Calculations with PBE in VASP gave elastic constant C11, elastic constant C12, shear modulus and Debye temperature for 21 crystals of space group P6/mmm, as tabulated below.

| crystal | C11 (GPa) | C12 (GPa) | shear modulus (GPa) | elastic Debye temperature (K) |
|---|---|---|---|---|
| NaTl2 | 30.4 | 23.34 | 4 | 79 |
| TlBi2 | 65.9 | 48.35 | 13 | 116 |
| SrAu2 | 99.7 | 76.05 | 17 | 144 |
| WSe3 | 116.9 | 30.25 | 29 | 243 |
| Zr | 164.8 | 72.11 | 45 | 305 |
| CaPd5 | 173.1 | 80.12 | 50 | 305 |
| CaCu5 | 130.5 | 61.59 | 40 | 335 |
| WS3 | 151.9 | 36.20 | 39 | 336 |
| Ti | 195.9 | 81.56 | 62 | 470 |
| CaAl2 | 131.3 | 26.67 | 38 | 470 |
| WO3 | 372.0 | 86.91 | 113 | 563 |
| TaB2 | 599.2 | 147.23 | 200 | 638 |
| HfBe5 | 256.7 | 87.17 | 117 | 661 |
| ZrHfBe10 | 257.6 | 84.03 | 118 | 742 |
| Li3N | 125.0 | 31.55 | 35 | 762 |
| ZnBe5 | 223.7 | 71.14 | 96 | 841 |
| NbB2 | 592.5 | 119.97 | 206 | 859 |
| ZrB2 | 565.4 | 54.39 | 232 | 929 |
| MgB2 | 427.6 | 53.91 | 120 | 1040 |
| VB2 | 682.5 | 120.61 | 242 | 1134 |
| TiB2 | 652.6 | 68.82 | 256 | 1205 |

At the top of the elastic constant C12 range is TaB2 with 147.23 GPa. At the bottom is NaTl2 with 23.34 GPa. The table shows a tendency for elastic constant C11 to be higher where elastic constant C12 is higher.

The tendency does not hold for HfBe5 and TiB2. With elastic constant C12 values of 87.17 GPa and 68.82 GPa, the elastic constant C11 of HfBe5 is lower: 256.7 GPa against 652.6 GPa. In the series VB2 120.61 GPa, NbB2 119.97 GPa, TaB2 147.23 GPa, only one element changes, but elastic constant C12 neither rises nor falls throughout.